The table below gives formation energy and band gap for 18 crystals of space group R3 that contain germanium. All values were obtained from PBE calculations carried out in CP2K 2026.2.

```
crystal     formation energy (eV/atom)  band gap (eV)
MgGeSn2O6                        -1.53            1.8
Si7Ge                             0.17            0.0
MgTi2GeO6                        -2.53            1.8
Co4Si3Ge                         -0.38            0.0
Zr3Ge3N8                         -0.60            1.2
Ru8Si7Ge                         -0.55            0.2
Zn2WGeO6                         -1.59            2.0
Ni4Si3Ge                         -0.30            0.0
Si12Ge3C                          0.26            0.0
In2GeSnO6                        -1.34            1.3
MgTiGeSnO6                       -2.02            1.1
Si12GeC3                          0.34            0.0
Ge3Sn3N8                          0.32            0.5
Pt4SiGe3                         -0.34            0.0
Ni8Si7Ge                         -0.33            0.0
Co8Si7Ge                         -0.44            0.0
Cd2SiGeO6                        -1.65            1.8
Ir8Si7Ge                         -0.47            0.0
```

Of all entries, Si12GeC3 shows the highest formation energy and MgTi2GeO6 the lowest, at 0.34 eV/atom and -2.53 eV/atom respectively. A larger band gap is mostly accompanied by a lower formation energy in this set, though not in every case. Compared with Co4Si3Ge, Ge3Sn3N8 has a larger band gap (0.5 eV versus 0.0 eV) but a formation energy that is higher (0.32 eV/atom versus -0.38 eV/atom), contrary to the general tendency.